**Calculated mean nearest-neighbour distance and density of states near the Fermi level for crystals that contain niobium**

This entry covers 9 crystals that contain niobium. Their mean nearest-neighbour distance and density of states near the Fermi level come from optB88-vdW calculations run in CP2K.

<table>
<tr><th>crystal</th><th>mean nearest-neighbour distance (Å)</th><th>DOS within 0.2 eV of the Fermi level (states/eV per atom)</th></tr>
<tr><td>Nb2Mo3 (I4/mmm)</td><td>2.7750</td><td>0.546</td></tr>
<tr><td>NbTe2 (R3m)</td><td>2.8428</td><td>1.034</td></tr>
<tr><td>ZrNbTe2S2 (P2/m)</td><td>2.6357</td><td>0.571</td></tr>
<tr><td>Hf2TaNbN4 (Pmm2)</td><td>2.2280</td><td>0.298</td></tr>
<tr><td>HfNbSiC (R3m)</td><td>2.3653</td><td>0.734</td></tr>
<tr><td>Zr2TaNbN4 (Pmm2)</td><td>2.2321</td><td>0.335</td></tr>
<tr><td>NbC (P6_3/mmc)</td><td>2.1445</td><td>0.454</td></tr>
<tr><td>NbMo (CsCl type)</td><td>2.8032</td><td>0.608</td></tr>
<tr><td>Nb2C (Pnnm)</td><td>2.1795</td><td>0.467</td></tr>
</table>

Crystals with a larger mean nearest-neighbour distance mostly have a higher density of states near the Fermi level as well. It does not hold for Nb2Mo3 and HfNbSiC. Here the crystal with the larger mean nearest-neighbour distance, Nb2Mo3 (2.7750 Å against 2.3653 Å), is also the one whose density of states near the Fermi level is lower (0.546 states/eV per atom against 0.734 states/eV per atom). Likewise, Hf2TaNbN4 does not follow the pattern relative to NbC. Its mean nearest-neighbour distance is larger (2.2280 Å, compared with 2.1445 Å for NbC), and yet its density of states near the Fermi level of 0.298 states/eV per atom is lower than the value of 0.454 states/eV per atom for NbC. The mean nearest-neighbour distance ranges from 2.1445 Å for NbC up to 2.8428 Å for NbTe2.